The net spin moments per atom of 10 crystals that contain oxygen were computed at the LDA level with CP2K 2026.2. The table below gives the results. Structure relaxation had been done earlier with PBEsol. Unlike the other columns, the mean atomic mass came from the formula rather than from the calculations.

```
crystal     structure  mean atomic mass (u)  net moment per atom (μB)
CrSbAsO6         P312                 38.30                     0.000
MoO2         P4_2/mnm                 42.65                     0.000
Na5NiSO2       P4/mmm                 26.41                     0.111
NiSbO3            R3c                 45.69                     0.324
Ti2MnCuO6          R3                 31.02                     0.400
La3AlFe2O9       Cmmm                 46.63                     0.425
AlFe2Bi3O9       Cmmm                 60.64                     0.429
La2AlFeO6        C2/m                 45.66                     0.500
La2ScFeO6         R-3                 47.46                     0.500
LaCrAsO        P4/nmm                 70.46                     0.586
```

- Averaged over the 4 crystals that contain lanthanum, the net spin moment per atom was 0.503 μB, against 0.211 μB for the rest.
- The mean atomic mass mostly rose with the net spin moment per atom across the table.
- Against this, Ti2MnCuO6 had a larger net spin moment per atom than MoO2 (0.400 μB and 0.000 μB), while its mean atomic mass was lower (31.02 u and 42.65 u).